The table lists the gap between filled and empty levels and maximum shift of a host atom of 6 point defects in crystals that contain tungsten, calculated with r2SCAN in VASP.

| crystal | crystal structure | defect | gap between filled and empty levels (eV) | max. shift of a host atom (Å) |
|---|---|---|---|---|
| WMoO6 | P4/n | Mo vacancy, cell of 31 atoms | 0.47 | 0.176 |
| HfWO5 | C2/m | Hf interstitial, cell of 29 atoms | 0.05 | 0.767 |
| WO3 | ReO3 type | Li interstitial, cell of 33 atoms | 0.00 | 0.035 |
| Ba2ZnWO6 | Fm-3m | Zn vacancy, cell of 39 atoms | 0.00 | 0.066 |
| Ba2CaWO6 | I4/m | Ba vacancy, cell of 29 atoms | 0.26 | 0.322 |
| W2MoSi6 | C222 | W-on-Si antisite (next to 3 Mo, 5 Si and 2 W), cell of 36 atoms | 0.00 | 0.069 |

A larger gap between filled and empty levels mostly goes with a larger maximum shift of a host atom. One exception is the Mo vacancy in WMoO6. It has a larger gap between filled and empty levels than the Hf interstitial in HfWO5, 0.47 eV against 0.05 eV, but a smaller maximum shift of a host atom, 0.176 Å against 0.767 Å.